**Table of elastic constant C13, volume per atom and elastic constant C44: crystals that contain oxygen**

The elastic constant C13, volume per atom and elastic constant C44 of 8 crystals that contain oxygen were computed with SevenNet, using SevenNet-l3i5+D3(BJ), and are shown in the following table.

<table>
<tr><th>crystal</th><th>C13 (GPa)</th><th>volume per atom (Å³)</th><th>C44 (GPa)</th></tr>
<tr><td>NaSn2BiO6 (P4/mmm)</td><td>95.5</td><td>13.27</td><td>58.4</td></tr>
<tr><td>La5AlO9 (R3)</td><td>71.0</td><td>15.67</td><td>22.7</td></tr>
<tr><td>AlGaCu2O4 (P-3m1)</td><td>109.9</td><td>10.50</td><td>29.8</td></tr>
<tr><td>LuYO3 (R-3c)</td><td>74.2</td><td>13.81</td><td>61.7</td></tr>
<tr><td>Ti2SiGeO8 (I-4m2)</td><td>177.8</td><td>10.23</td><td>68.2</td></tr>
<tr><td>ZnInTlO4 (R3m)</td><td>93.1</td><td>13.95</td><td>38.8</td></tr>
<tr><td>Li2MgSb2O7 (I4/mmm)</td><td>58.0</td><td>11.47</td><td>52.9</td></tr>
<tr><td>CO2 (P4_2/mnm)</td><td>7.2</td><td>14.34</td><td>7.0</td></tr>
</table>

As a rule, the elastic constant C13 is lower where the volume per atom is larger, though the rule is not strict. Compare ZnInTlO4 with Li2MgSb2O7. The volume per atom of ZnInTlO4 is larger (13.95 Å³ against 11.47 Å³), while its elastic constant C13 is higher (93.1 GPa against 58.0 GPa), contrary to the tendency.